## Table of ionisation energy, minimum direct gap and electron affinity for films that contain arsenic

In the following table you will find 8 films that contain arsenic together with their ionisation energy, minimum direct gap and electron affinity. All of these numbers were calculated with HSE06@PBE in GPAW. All structures come from an earlier relaxation with r2SCAN.

```
crystal	crystal structure	film	ionisation energy (eV)	minimum direct gap (eV)	electron affinity (eV)
LiMgAs(110)	half-Heusler	11.0 Å	4.964	2.1	2.90
Ga2AsP(11-20)	R3m	11.8 Å	5.463	2.1	3.82
Al2GaAs2P(010)	Imm2	11.9 Å	5.666	2.3	3.89
AlInAsP(100)	Pmn2_1	10.2 Å	5.739	1.7	4.00
Tl3AsSe3(11-20)	R3m	9.8 Å	5.053	1.9	3.26
AlGa2As3(100)	Imm2	8.0 Å	5.486	2.0	3.73
Al2Ga2AsP3(010)	Cm	5.9 Å	5.918	1.2	4.76
AlAs(11-20)	wurtzite	6.0 Å	5.899	2.1	4.14
```

- Crystals with a higher ionisation energy mostly have a larger electron affinity as well.
- The tendency does not hold for AlGa2As3(100) and Ga2AsP(11-20). The ionisation energy of AlGa2As3(100) is 5.486 eV and that of Ga2AsP(11-20) is 5.463 eV, but the electron affinity of AlGa2As3(100), 3.73 eV, is smaller than the 3.82 eV of Ga2AsP(11-20).
- The largest electron affinity in the table belongs to Al2Ga2AsP3(010), at 4.76 eV, and the smallest to LiMgAs(110), at 2.90 eV.
- Of the crystals in the table, 5 contain aluminium. Their mean electron affinity is 4.10 eV, while the others average 3.33 eV.